### Calculated defect formation energy, maximum shift of a host atom and outward shift of the neighbours of point defects in crystals that contain nitrogen

Using MACE-MPA-0 as implemented in MACE 0.3.16, we computed the defect formation energy, maximum shift of a host atom and outward shift of the neighbours of 13 point defects in crystals that contain nitrogen. The table below summarizes these values.

| crystal | crystal structure | defect | defect formation energy (eV) | max. shift of a host atom (Å) | mean outward shift of neighbours (Å) |
|---|---|---|---|---|---|
| SrMg2N2 | P4mm | Sr vacancy, cell of 29 atoms | 1.61 | 1.769 | -0.07 |
| Si3Ge3N8 | Imm2 | Si vacancy (6-fold site), cell of 27 atoms | 9.09 | 0.663 | 0.40 |
| HfTaCN | R3m | Hf-on-Ta antisite, cell of 28 atoms | -1.13 | 0.035 | 0.02 |
| Al2B3N5 | R3m | Al vacancy (site 2 of 2), cell of 39 atoms | 5.55 | 0.163 | 0.05 |
| ScAlInN3 | P3m1 | In-on-Al antisite, cell of 24 atoms | 3.15 | 0.115 | 0.10 |
| MnFe7N2 | P4/mmm | Mn vacancy, cell of 39 atoms | 1.25 | 0.079 | 0.07 |
| GaIn5N6 | P3m1 | N vacancy (site 3 of 6), cell of 35 atoms | 1.10 | 0.132 | -0.13 |
| TaWMoN3 | Pmn2_1 | N vacancy (next to 2 Mo, 3 Ta and 1 W), cell of 23 atoms | 2.22 | 0.099 | -0.04 |
| ScInN2 | P-3m1 | Sc vacancy (site 1 of 2), cell of 35 atoms | 6.24 | 0.184 | 0.16 |
| Ti2CN | R-3m | N vacancy, cell of 27 atoms | 2.75 | 0.100 | 0.10 |
| HfSi2GeSn2N8 | Pm | N vacancy (site 5 of 8), cell of 27 atoms | 1.29 | 0.322 | -0.13 |
| ZrHf3CN3 | I4mm | C vacancy, cell of 31 atoms | 2.23 | 0.045 | 0.04 |
| Zr4N3 | R3m | N vacancy (site 1 of 3), cell of 27 atoms | -0.10 | 0.043 | 0.04 |

Of all the entries, the Si vacancy in Si3Ge3N8 reaches the highest defect formation energy, 9.09 eV, whereas the Hf-on-Ta antisite in HfTaCN shows the lowest, -1.13 eV. As a rule, though not without exceptions, a higher defect formation energy goes along with a larger outward shift of the neighbours in this set. An exception is the Sr vacancy in SrMg2N2: its defect formation energy is higher than that of the N vacancy in Zr4N3 (1.61 eV against -0.10 eV), yet its outward shift of the neighbours is smaller (-0.07 Å against 0.04 Å). The N vacancy in HfSi2GeSn2N8 and the Hf-on-Ta antisite in HfTaCN likewise do not follow the pattern: with a defect formation energy of 1.29 eV, the N vacancy in HfSi2GeSn2N8 lies above the Hf-on-Ta antisite in HfTaCN at -1.13 eV, but the outward shift of the neighbours of the N vacancy in HfSi2GeSn2N8, -0.13 Å, is smaller than the 0.02 Å found for the Hf-on-Ta antisite in HfTaCN. Of the entries, 3 crystals contain hafnium, and their mean defect formation energy is 0.80 eV, whereas the remaining crystals average 3.29 eV. Each defect is taken as neutral, and its energy refers to exchange of atoms with the pure elements.